**Table of effective electron mass, lattice parameter a, Debye temperature and effective hole mass for a set of crystals with the cubic perovskite structure**

The table below lists the effective electron mass, lattice parameter a, Debye temperature and effective hole mass of 11 crystals with the cubic perovskite structure, as calculated with PBE in GPAW 26.7.0.

| crystal | electron mass (mₑ) | a (Å) | elastic Debye temperature (K) | hole mass (mₑ) |
|---|---|---|---|---|
| CsPbI3 | 0.2 | 6.405 | 107 | 0.2 |
| RbPbI3 | 0.2 | 6.385 | 107 | 0.1 |
| CsPbBr3 | 0.2 | 6.006 | 127 | 0.2 |
| RbPbBr3 | 0.2 | 5.975 | 128 | 0.2 |
| RbSnBr3 | 0.1 | 5.879 | 145 | 0.1 |
| CsPbCl3 | 0.3 | 5.721 | 154 | 0.2 |
| CsPbF3 | 0.4 | 4.896 | 195 | 0.4 |
| BaZrO3 | 0.5 | 4.225 | 525 | 1.2 |
| SrTiO3 | 0.6 | 3.942 | 670 | 1.2 |
| YAlO3 | 0.5 | 3.718 | 771 | 0.8 |
| SnSiO3 | 0.3 | 3.717 | 658 | 0.4 |

A larger lattice parameter a is, for the most part, accompanied by a lower Debye temperature. One departure from the trend concerns SrTiO3 and SnSiO3. With a lattice parameter a of 3.942 Å, SrTiO3 lies above SnSiO3 at 3.717 Å, but its Debye temperature, 670 K, is higher than that of SnSiO3, 658 K. Taking separately the 4 crystals that contain oxygen, one obtains a mean Debye temperature of 656 K. The other crystals give a mean of 138 K. The Debye temperature decreases steadily along the series CsPbF3 195 K, CsPbCl3 154 K, CsPbBr3 127 K, CsPbI3 107 K, in which one element is replaced by the next heavier member of its group.